# Crystals of four elements: densities of states at the Fermi level

Calculations with LDA, run in SIESTA, supply the densities of states at the Fermi level of the 13 crystals of four elements in the table. The structures we use had previously been relaxed with a different method, PBE+D3(BJ). Unlike the other columns, the mean atomic mass needs no calculation, since the formula fixes it.

| crystal | structure | DOS at the Fermi level (states/eV per atom) | mean atomic mass (u) |
|---|---|---|---|
| In2CdGeO4 | P-3m1 | 0.28 | 59.83 |
| MgTiP2Se6 | C2 | 0.60 | 60.79 |
| Ta2CuP3F3 | Cm | 0.33 | 63.93 |
| TiSnSe2S2 | P3m1 | 0.63 | 64.77 |
| TiWSeS3 | P3m1 | 0.34 | 67.81 |
| TaSnSe2S2 | P3m1 | 0.48 | 86.95 |
| WSnSe2S2 | P3m1 | 0.25 | 87.44 |
| ReSnSe2S2 | P3m1 | 0.51 | 87.83 |
| HfWSeS3 | P3m1 | 0.24 | 89.58 |
| MgTiP2Te6 | C2 | 0.60 | 89.97 |
| ReWSeS3 | P3m1 | 0.51 | 90.87 |
| HfReSe2S2 | P3m1 | 0.60 | 97.79 |
| GaTlTeS | R3m | 0.25 | 108.44 |

The density of states at the Fermi level ranges from 0.24 states/eV per atom for HfWSeS3 to 0.63 states/eV per atom for TiSnSe2S2. We find no clear connection between the mean atomic mass and the density of states at the Fermi level among these crystals.